**Calculated shear modulus and transverse speed of sound of crystals that contain germanium**

For 9 crystals that contain germanium, the shear modulus and transverse speed of sound were calculated with SevenNet-0 in SevenNet, and the results are collected in the table. The mean atomic mass in the table is not a result of the calculations but follows directly from the chemical formula.

```
crystal              mean atomic mass (u)  shear modulus (GPa)  transverse speed of sound (km/s)
CdAg2GeSe2S2 (Fmm2)                  77.9                10.35                              1.43
Si2GeSnO8 (P-1)                      31.3               130.23                              4.87
CsRbGeF6 (F-43m)                     45.0                 5.79                              1.25
WSiGe (P4/mmm)                       94.9                49.06                              2.13
FeNiSiGe (P2_1)                      53.8                41.36                              2.35
Fe6SiGeB (P-6)                       49.6                61.39                              2.85
VGeO4 (P-42_1m)                      31.3                79.44                              3.92
Ge3Se5O (P1)                         69.9                11.77                              1.65
HfSiGe2O8 (Pmmm)                     40.0               112.45                              4.14
```

Among these crystals, the transverse speed of sound is highest for Si2GeSnO8 and lowest for CsRbGeF6, at 4.87 km/s and 1.25 km/s respectively. As a rule, the crystals with the higher shear modulus are also those whose transverse speed of sound is higher. WSiGe and FeNiSiGe go against this tendency. The shear modulus of WSiGe is higher (49.06 GPa against 41.36 GPa), while its transverse speed of sound is lower: 2.13 km/s against 2.35 km/s. Of the crystals listed, 4 contain oxygen. Their mean transverse speed of sound is 3.65 km/s, while that of the others is 2.00 km/s.